# Density, lattice parameter c and mean nearest-neighbour distance of crystals of space group Amm2 that contain phosphorus

The density, lattice parameter c and mean nearest-neighbour distance below are computed values. We got them with WC in SIESTA, for 6 crystals of space group Amm2 that contain phosphorus. Don't count the mean atomic mass as a result. It comes from the formula alone.

| crystal | density (g/cm³) | c (Å) | mean nearest-neighbour distance (Å) | mean atomic mass (u) |
|---|---|---|---|---|
| Li2Ta2P3Cl3 | 5.3 | 13.925 | 2.5230 | 57.51 |
| Ta2Au2P3Cl3 | 8.6 | 13.277 | 2.4795 | 95.51 |
| K2Ta2P3Cl3 | 4.8 | 15.854 | 2.6186 | 63.94 |
| Ta2Cu2P3Cl3 | 6.7 | 12.871 | 2.3946 | 68.83 |
| Ga4SbP3 | 4.6 | 11.303 | 2.4054 | 61.70 |
| Al3InP4 | 3.0 | 11.194 | 2.3980 | 39.96 |

Now compare the lattice parameter c with the mean nearest-neighbour distance. A larger lattice parameter c mostly comes with a larger mean nearest-neighbour distance. The trend isn't perfect. Compare Ta2Cu2P3Cl3 with Ga4SbP3. Lattice parameter c: 12.871 Å and 11.303 Å. Mean nearest-neighbour distance: 2.3946 Å and 2.4054 Å. So Ta2Cu2P3Cl3 has the larger lattice parameter c, but its mean nearest-neighbour distance is smaller. For the lattice parameter c, the two ends are K2Ta2P3Cl3 at 15.854 Å and Al3InP4 at 11.194 Å.